## Films that contain gallium: minimum direct gap, ionisation energy and electron affinity

For 6 films that contain gallium, the minimum direct gap, ionisation energy and electron affinity were calculated with GPAW at the PBE level and are given in the table. The crystal structures had been relaxed with PBEsol before these calculations.

| crystal | crystal structure | film | minimum direct gap (eV) | ionisation energy (eV) | electron affinity (eV) |
|---|---|---|---|---|---|
| GaInP2(100) | Pmn2_1 | 6.0 Å | 1.506 | 5.526 | 4.37 |
| ZnGa2S4(101) | I-42m | 18.6 Å | 1.953 | 6.274 | 4.32 |
| Al4GaAs5(100) | Imm2 | 8.0 Å | 1.131 | 5.283 | 4.15 |
| GaTlAsP(11-20) | P3m1 | 6.1 Å | 0.920 | 5.142 | 4.65 |
| Ga2In2Sb3P(11-20) | – | 9 Å, P at the surface | 1.103 | 4.968 | 3.87 |
| Ga2O3(0001) | R-3c | 13.4 Å | 2.806 | 6.978 | 4.19 |

The minimum direct gap and the ionisation energy tend to increase together: crystals with a larger minimum direct gap mostly have a higher ionisation energy. One exception is Ga2In2Sb3P(11-20). Its minimum direct gap is larger than that of GaTlAsP(11-20) (1.103 eV against 0.920 eV), but its ionisation energy, 4.968 eV, is lower than that of GaTlAsP(11-20), 5.142 eV. The largest minimum direct gap in the table is that of Ga2O3(0001), 2.806 eV, and the smallest is that of GaTlAsP(11-20), 0.920 eV. Averaged over the 3 crystals that contain phosphorus, the minimum direct gap is 1.176 eV, compared with 1.963 eV for the remaining crystals.